Computed minimum direct gaps across crystals with the rock-salt structure

For 10 crystals with the rock-salt structure, the minimum direct gaps were calculated with PBE, using Elk, and the results are collected in the table. The geometries come from a prior relaxation with PBEsol, a method other than the one used for the properties. No calculation enters the mean atomic mass, which follows from the composition given by each formula.

```
crystal	minimum direct gap (eV)	mean atomic mass (u)
CsI	4.06	129.91
LiH	2.99	3.97
GaN	2.79	41.87
SrSe	2.74	83.30
MgSe	2.62	51.64
CaTe	2.57	83.84
SrTe	2.42	107.61
MgTe	2.33	75.95
BaTe	1.90	132.47
YN	0.53	51.46
```

In the minimum direct gap column, the top value is found for CsI and the bottom value for YN, 4.06 eV and 0.53 eV respectively. The mean atomic mass and the minimum direct gap show no clear relation in this table. Although MgSe (51.64 u) and YN (51.46 u) hardly differ in mean atomic mass, the minimum direct gap is 2.62 eV for the first and 0.53 eV for the second. Along MgTe 2.33 eV, CaTe 2.57 eV, SrTe 2.42 eV, BaTe 1.90 eV the minimum direct gap does not move in one direction throughout, although only one element changes down the group.